Computed elastic constant C44 and elastic constant C11 of crystals of space group I4/mmm

I computed elastic constant C44 and elastic constant C11 for 10 crystals of space group I4/mmm with PET-OMAD-S, using UPET. The results are in the table. Unlike the other columns, the mean atomic mass needs no calculation. The formula gives it.

| crystal | C44 (GPa) | mean atomic mass (u) | C11 (GPa) |
|---|---|---|---|
| Sr2Hg | 13.89 | 125.28 | 43.28 |
| Cs2HgO2 | 8.48 | 99.68 | 30.34 |
| Mg | 31.42 | 24.30 | 31.60 |
| Zr2TiC3 | 125.37 | 44.39 | 419.43 |
| YSc2InN4 | 117.07 | 43.71 | 333.02 |
| HfPt2 | 72.37 | 189.55 | 239.03 |
| K2HgO2 | 10.81 | 62.16 | 40.16 |
| Y2Sc2InN5 | 122.10 | 45.26 | 331.12 |
| W3Si4 | 184.18 | 94.84 | 351.76 |
| Rb2HgO2 | 9.51 | 80.70 | 35.44 |

The elastic constant C44 and the elastic constant C11 tend to rise together in this table. One exception: Mg has a higher elastic constant C44 than K2HgO2, 31.42 GPa against 10.81 GPa, but its elastic constant C11 is lower, 31.60 GPa against 40.16 GPa. The elastic constant C44 is highest for W3Si4, with 184.18 GPa, and lowest for Cs2HgO2, with 8.48 GPa. K2HgO2 10.81 GPa, Rb2HgO2 9.51 GPa, Cs2HgO2 8.48 GPa: one element moves down the periodic table, and the elastic constant C44 goes down at each step.